Below are calculated gap between filled and empty levels and distance to the site's neighbours for 10 sulfur-doped crystals. The method throughout is rVV10, and the code is the unnamed code.

```
crystal     crystal structure                     defect  gap between filled and empty levels (eV)  mean distance to neighbours (Å)
C                        R-3m  S-doped, cell of 52 atoms                                     0.058                           1.7357
ScGe2SbTe5               P3m1  S-doped, cell of 36 atoms                                     0.320                           2.7075
Bi2Te3                   R-3m  S-doped, cell of 35 atoms                                     0.299                           2.8161
GeBi4Te7                P-3m1  S-doped, cell of 36 atoms                                     0.389                           2.8191
Sb2Te2Se                 R-3m  S-doped, cell of 65 atoms                                     0.105                           3.0263
WMo3Te4Se4               P3m1  S-doped, cell of 36 atoms                                     0.413                           2.4402
SrBi2O4                  C2/m  S-doped, cell of 28 atoms                                     2.275                           2.5060
GeBi2Te4                 R-3m  S-doped, cell of 28 atoms                                     0.568                           2.8145
BiI                      C2/m  S-doped, cell of 24 atoms                                     0.000                           2.6549
WMo2Te4Se2               P3m1  S-doped, cell of 63 atoms                                     0.608                           2.4312
```

No crystal in the table has a gap between filled and empty levels above that of S-doped SrBi2O4 (2.275 eV) or below that of S-doped BiI (0.000 eV). Knowing the gap between filled and empty levels of a crystal here does not tell you much about its distance to the site's neighbours.